Table of density, lattice parameter a and minimum direct gap for crystals of space group I-42m that contain tellurium

Values of density, lattice parameter a and minimum direct gap are given for 6 crystals of space group I-42m that contain tellurium. They were obtained from PBEsol calculations run in SIESTA. Unlike the other columns, the mean atomic mass requires no calculation beyond the formula. Whether each of these crystals can actually be made is not determined by such calculations, and some are known only on paper.

\begin{tabular}{lrrrr}
\hline
crystal & density (g/cm³) & a (Å) & mean atomic mass (u) & minimum direct gap (eV) \\
\hline
NaMg2AlTe4 & 3.72 & 6.77 & 76.1 & 2.2 \\
Mg2AlAgTe4 & 4.48 & 6.41 & 86.7 & 1.8 \\
Li2CdGeTe4 & 4.77 & 6.28 & 88.7 & 0.7 \\
Mg2AlAuTe4 & 5.08 & 6.37 & 97.9 & 1.2 \\
CaCu2GeTe4 & 5.14 & 6.53 & 93.8 & 0.6 \\
CdCu2SiTe4 & 5.88 & 6.12 & 97.2 & 0.3 \\
\hline
\end{tabular}

No crystal in the table exceeds NaMg2AlTe4 in lattice parameter a (6.77 Å), and none falls below CdCu2SiTe4 (6.12 Å). A larger minimum direct gap mostly goes with a larger lattice parameter a in these crystals.

The trend does not hold for Mg2AlAuTe4 relative to CaCu2GeTe4: minimum direct gap 1.2 eV against 0.6 eV, lattice parameter a 6.37 Å against 6.53 Å. The crystal with the larger minimum direct gap thus has the smaller lattice parameter a. Averaged over the 3 crystals that contain magnesium, the lattice parameter a is 6.52 Å. The average over the others is 6.31 Å.